## Crystals that contain nickel compared by shear modulus, Poisson's ratio, bulk modulus and volume per atom

For 13 crystals that contain nickel, the shear modulus, Poisson's ratio, bulk modulus and volume per atom below were calculated with EAM in LAMMPS 22 Jul 2025.

```
crystal,structure,shear modulus (GPa),Poisson's ratio,bulk modulus (GPa),volume per atom (Å³)
Fe3Co2Ni,P4/mmm,59.0,0.3413,166,11.42
Co6NiPd,Pmn2_1,59.3,0.3509,179,11.66
NiPd3,Cu3Au type,53.2,0.3676,183,14.00
CoNi4Pd5,P-6m2,47.3,0.3628,157,13.25
Ta8CoNi3,P422,50.1,0.3612,164,15.50
Ni3Ag2,R-3m,37.6,0.3555,118,13.84
Co2Ni2Cu3Pd,Pmm2,52.6,0.3323,139,11.92
CoNiPt2,P3m1,61.4,0.3707,217,12.96
FeNiPt2,Pmmm,55.1,0.3803,212,12.72
FeCoNiPt,Pm,50.1,0.3714,178,11.76
Co6NiAg,P-6m2,54.6,0.3504,164,11.98
CoNi2Cu,P2/m,75.7,0.3045,168,11.17
Fe2Ni3Pd3,Pm,41.9,0.3730,151,12.74
```

The shear modulus is highest for CoNi2Cu (75.7 GPa) and lowest for Ni3Ag2 (37.6 GPa). Where the bulk modulus is higher, the shear modulus is mostly higher as well. FeNiPt2 runs against this: its bulk modulus is higher than that of CoNi2Cu (212 GPa against 168 GPa), but its shear modulus is lower (55.1 GPa against 75.7 GPa).